For 15 crystals of three elements, the effective hole mass and minimum direct gap were calculated with PBE, using CP2K 2026.2, and are given in the following table. The crystal structures had previously been relaxed with rev-vdW-DF2. Unlike the other columns, the mean atomic mass is obtained from the formula and not from calculation.

| crystal | structure | mean atomic mass (u) | hole mass (mₑ) | minimum direct gap (eV) |
|---|---|---|---|---|
| GeBi2Te4 | R-3m | 143.0 | 0.082 | 0.495 |
| W2Te3Se | Imm2 | 138.2 | 0.535 | 0.918 |
| W4Te5Se3 | P3m1 | 134.2 | 1.423 | 0.881 |
| Sn2AsBr | Pmn2_1 | 98.1 | 0.299 | 0.834 |
| LuSBr | Pmmn | 95.6 | 0.493 | 2.746 |
| WMo3Se8 | P-6m2 | 92.0 | 0.997 | 1.296 |
| Co2I3Cl3 | Amm2 | 75.6 | 2.124 | 0.669 |
| In2PCl | P-6m2 | 74.0 | 1.290 | 0.643 |
| Sc2Ge2Se5 | P-3m1 | 70.0 | 0.643 | 0.769 |
| MgPbO2 | P4/nmm | 65.9 | 1.028 | 1.837 |
| W3MoO8 | Imm2 | 64.6 | 0.490 | 1.375 |
| Lu2Ge2O5 | P-3m1 | 63.9 | 1.694 | 0.879 |
| Ge3SnS4 | Pm | 58.1 | 0.442 | 1.193 |
| Ge3SnO4 | Pm | 50.1 | 0.577 | 1.641 |
| Ga2Ge2O5 | P-3m1 | 40.5 | 1.093 | 0.967 |

A relation between the mean atomic mass and the effective hole mass is not apparent from these data. A similar mean atomic mass does not imply a similar effective hole mass. For W3MoO8 and Lu2Ge2O5 the mean atomic mass is 64.6 u and 63.9 u, while the effective hole mass is 0.490 mₑ and 1.694 mₑ. The largest effective hole mass in the table belongs to Co2I3Cl3, with 2.124 mₑ, and the smallest to GeBi2Te4, with 0.082 mₑ. The mean effective hole mass is 0.439 mₑ over the 3 crystals that contain tin and 0.991 mₑ over the remaining ones.